## Computed density of states near the Fermi level, change in volume per atom and distance to the site's neighbours for point defects in crystals that contain titanium

The table below lists the density of states near the Fermi level, change in volume per atom and distance to the site's neighbours of 10 point defects in crystals that contain titanium, all calculated with r2SCAN in VASP.

```json
[
  {"crystal": "TiRu", "crystal structure": "CsCl type", "defect": "6.25% Zn", "DOS within 0.4 eV of the Fermi level (states/eV per atom)": 0.3, "change in volume (%)": -0.467, "mean distance to neighbours (Å)": 2.6900},
  {"crystal": "TiB2", "crystal structure": "P6/mmm", "defect": "Mo-doped, cell of 24 atoms", "DOS within 0.4 eV of the Fermi level (states/eV per atom)": 0.2, "change in volume (%)": -0.012, "mean distance to neighbours (Å)": 2.3881},
  {"crystal": "Ti2TaNbRu4", "crystal structure": "R-3m", "defect": "Zr-doped, cell of 32 atoms", "DOS within 0.4 eV of the Fermi level (states/eV per atom)": 0.9, "change in volume (%)": 0.609, "mean distance to neighbours (Å)": 2.7395},
  {"crystal": "Ti3N2", "crystal structure": "R-3c", "defect": "12.5% C", "DOS within 0.4 eV of the Fermi level (states/eV per atom)": 0.5, "change in volume (%)": 0.862, "mean distance to neighbours (Å)": 2.1179},
  {"crystal": "Ti", "crystal structure": "hcp", "defect": "Sc-doped, cell of 36 atoms", "DOS within 0.4 eV of the Fermi level (states/eV per atom)": 1.1, "change in volume (%)": 0.914, "mean distance to neighbours (Å)": 2.9522},
  {"crystal": "TiAl", "crystal structure": "WC type", "defect": "Pb-doped, cell of 36 atoms", "DOS within 0.4 eV of the Fermi level (states/eV per atom)": 1.0, "change in volume (%)": 1.714, "mean distance to neighbours (Å)": 2.9481},
  {"crystal": "TiSi", "crystal structure": "Cmmm", "defect": "12.5% Hf", "DOS within 0.4 eV of the Fermi level (states/eV per atom)": 0.5, "change in volume (%)": 2.778, "mean distance to neighbours (Å)": 2.8123},
  {"crystal": "Y3TiO6", "crystal structure": "P-62m", "defect": "5.56% P", "DOS within 0.4 eV of the Fermi level (states/eV per atom)": 0.3, "change in volume (%)": 3.433, "mean distance to neighbours (Å)": 2.2842},
  {"crystal": "Ti5C2N3", "crystal structure": "C2/m", "defect": "Pb-doped, cell of 30 atoms", "DOS within 0.4 eV of the Fermi level (states/eV per atom)": 0.4, "change in volume (%)": 3.579, "mean distance to neighbours (Å)": 2.2839},
  {"crystal": "Ti3CrN4", "crystal structure": "Pm-3m", "defect": "6.25% Cl", "DOS within 0.4 eV of the Fermi level (states/eV per atom)": 0.4, "change in volume (%)": 4.552, "mean distance to neighbours (Å)": 2.3755}
]
```

The change in volume per atom spans the range from -0.467 % for TiRu with 6.25% Zn to 4.552 % for Ti3CrN4 with 6.25% Cl. There is no obvious pattern linking the distance to the site's neighbours to the change in volume per atom in this set. A mean change in volume per atom of 2.998 % for the 3 crystals that contain nitrogen compares with 1.281 % for all the others.